## Calculated minimum direct gap and volume per atom for crystals of space group P4/mbm that contain oxygen

Here you find calculated minimum direct gap and volume per atom for 10 crystals of space group P4/mbm that contain oxygen. The method is r2SCAN, and the program is VASP 6.6.1. The column with mean atomic mass is not a result of the calculations. It follows directly from the formula.

| crystal | minimum direct gap (eV) | volume per atom (Å³) | mean atomic mass (u) |
|---|---|---|---|
| Pb2CBr2O3 | 3.24 | 20.012 | 79.3 |
| SrHfO3 | 4.51 | 13.624 | 62.8 |
| AgNbO3 | 1.29 | 12.148 | 49.8 |
| Sr2ZrSnO6 | 3.68 | 13.640 | 48.1 |
| LiTaO3 | 3.23 | 11.372 | 47.2 |
| SrZrO3 | 4.01 | 14.001 | 45.4 |
| Sr2TiSnO6 | 2.41 | 12.624 | 43.8 |
| MoTeO6 | 0.62 | 12.832 | 39.9 |
| NaNbO3 | 2.42 | 11.863 | 32.8 |
| MoSO6 | 0.17 | 10.709 | 28.0 |

SrHfO3 has the largest minimum direct gap in the table, with 4.51 eV. MoSO6 has the smallest minimum direct gap, with 0.17 eV. Compare the minimum direct gap and volume per atom columns. Mostly, where the minimum direct gap is larger, the volume per atom is larger too. The trend is not strict. For LiTaO3 the minimum direct gap is 3.23 eV, for MoTeO6 it is 0.62 eV. So LiTaO3 has the larger minimum direct gap. But the volume per atom of LiTaO3 (11.372 Å³) is smaller than that of MoTeO6 (12.832 Å³).